## Comparison of minimum direct gaps across crystals that contain silver

The values of minimum direct gaps shown here for 7 crystals that contain silver come from HSEsol calculations carried out in VASP 6.6.1. Before these calculations, all structures had been relaxed using r2SCAN. The column for mean atomic mass is derived from the formula alone and is not a calculated result.

```
crystal     structure  mean atomic mass (u)  minimum direct gap (eV)
Ag2Se            Cmcm                    98                     1.34
Ag2S             Cmcm                    83                     2.20
MgAg2SnS4       I-42m                    61                     1.55
Ag2Te            Cmcm                   114                     0.92
MgAg2SnSe4      I-42m                    84                     0.92
YAgTe2        P-42_1m                   113                     1.48
Ag3NO4          P-43n                    50                     1.50
```

- The mean atomic mass and the minimum direct gap run roughly against each other in this table, in that a higher mean atomic mass usually comes with a smaller minimum direct gap.
- This does not hold for Ag2S and Ag3NO4. The mean atomic mass of Ag2S is higher (83 u against 50 u), but its minimum direct gap of 2.20 eV is larger than the 1.50 eV of Ag3NO4.
- The same happens with YAgTe2 and MgAg2SnSe4: YAgTe2 has the higher mean atomic mass (113 u vs 84 u), while its minimum direct gap (1.48 eV) is larger than that of MgAg2SnSe4 (0.92 eV).
- The minimum direct gap decreases step by step along Ag2S 2.20 eV, Ag2Se 1.34 eV, Ag2Te 0.92 eV, in which one element is replaced by the one below it in the same group.
- Ag2S and MgAg2SnSe4 have almost the same mean atomic mass (83 u and 84 u), but their minimum direct gap differs clearly: 2.20 eV against 0.92 eV.